Data on effective electron mass and elastic constant C11 for crystals of two elements

The table lists effective electron mass and elastic constant C11 for 9 crystals of two elements, calculated with r2SCAN in GPAW 26.7.0.

| crystal | structure | electron mass (mₑ) | C11 (GPa) |
|---|---|---|---|
| BaTe | rock salt | 0.37 | 72.81 |
| MgS | rock salt | 0.36 | 152.78 |
| SiC | wurtzite | 0.35 | 529.64 |
| AlAs | zinc blende | 0.31 | 117.04 |
| Li2Te | antifluorite | 0.35 | 48.54 |
| Li2S | antifluorite | 0.40 | 86.47 |
| InP | wurtzite | 0.08 | 117.94 |
| CuBr | zinc blende | 0.19 | 58.22 |
| CuCl | zinc blende | 0.27 | 63.75 |

- Across the table, the elastic constant C11 ranges from 48.54 GPa for Li2Te to 529.64 GPa for SiC.
- In this set, the effective electron mass shows no clear dependence on the elastic constant C11.
- Although AlAs and InP are close in elastic constant C11, at 117.04 GPa and 117.94 GPa, they differ clearly in effective electron mass, at 0.31 mₑ and 0.08 mₑ.